Calculated energy above the bulk and mean nearest-neighbour distance for sheets that contain selenium

The energy above the bulk and mean nearest-neighbour distance of 11 sheets that contain selenium are given in the table. All of them were obtained from calculations with PET-OMat-S+D3(BJ) in UPET.

\begin{tabular}{lrrr}
\hline
crystal & form & energy above the bulk (J/m²) & mean nearest-neighbour distance (Å) \\
\hline
Pt4SeS7 & 2 layers & 0.64 & 2.397 \\
WMoSeS3 & 2 layers & 0.54 & 2.422 \\
Mo2Se3S & single layer & 0.54 & 2.464 \\
Ga2In2Se3S & 2 layers & 0.31 & 2.530 \\
WMoSe4 & 4 layers & 0.57 & 2.530 \\
Zr2Hf3SeS9 & single layer & 0.40 & 2.552 \\
ZrHfSeS3 & 2 layers & 0.43 & 2.562 \\
Hf2Sn2Se5S3 & single layer & 0.36 & 2.618 \\
YInSe2S & 2 layers & 0.37 & 2.707 \\
YBiSe2S & 3 layers & 0.39 & 2.785 \\
Bi2TeSe2 & 3 layers & 0.35 & 2.945 \\
\hline
\end{tabular}

As a rough guide, the crystals whose energy above the bulk is higher are mostly the ones whose mean nearest-neighbour distance is smaller. Compare YBiSe2S with Ga2In2Se3S: the energy above the bulk is 0.39 J/m² for YBiSe2S and 0.31 J/m² for Ga2In2Se3S, so YBiSe2S has the higher energy above the bulk. Even so, its mean nearest-neighbour distance of 2.785 Å is larger than the 2.530 Å of Ga2In2Se3S.